This table reports calculated formation energy, Fermi velocity and mean nearest-neighbour distance for 8 crystals that contain ruthenium. The calculations were made with RPBE in GPAW. I obtained the mean atomic mass from the formula, not from the calculations.

| crystal | formation energy (eV/atom) | mean Fermi velocity (×10⁵ m/s) | mean atomic mass (u) | mean nearest-neighbour distance (Å) |
|---|---|---|---|---|
| HfRuN2 (P4/mmm) | −0.3795 | 3.241 | 76.89 | 2.231 |
| RuSi2 (fluorite) | −0.1971 | 5.363 | 52.41 | 2.474 |
| AlRu (CsCl type) | −0.6231 | 5.296 | 64.03 | 2.619 |
| NbPtRu2 (Heusler) | −0.0146 | 2.992 | 122.53 | 2.727 |
| NbRu (CsCl type) | −0.1759 | 3.211 | 96.99 | 2.758 |
| TaRu (CsCl type) | −0.2709 | 3.282 | 141.01 | 2.762 |
| HfRu (CsCl type) | −0.7631 | 6.592 | 139.78 | 2.830 |
| ZrRu (CsCl type) | −0.6519 | 6.376 | 96.15 | 2.845 |

Crystals with a higher Fermi velocity mostly have a lower formation energy. RuSi2 does not fit this tendency: its Fermi velocity is higher than that of HfRuN2 (5.363 ×10⁵ m/s against 3.241 ×10⁵ m/s), yet its formation energy is higher (−0.1971 eV/atom against −0.3795 eV/atom).

Although the Fermi velocity is almost equal for RuSi2 (5.363 ×10⁵ m/s) and AlRu (5.296 ×10⁵ m/s), the formation energy is −0.1971 eV/atom for RuSi2 and −0.6231 eV/atom for AlRu. Of the crystals in the table, HfRu has the highest Fermi velocity (6.592 ×10⁵ m/s) and NbPtRu2 the lowest (2.992 ×10⁵ m/s).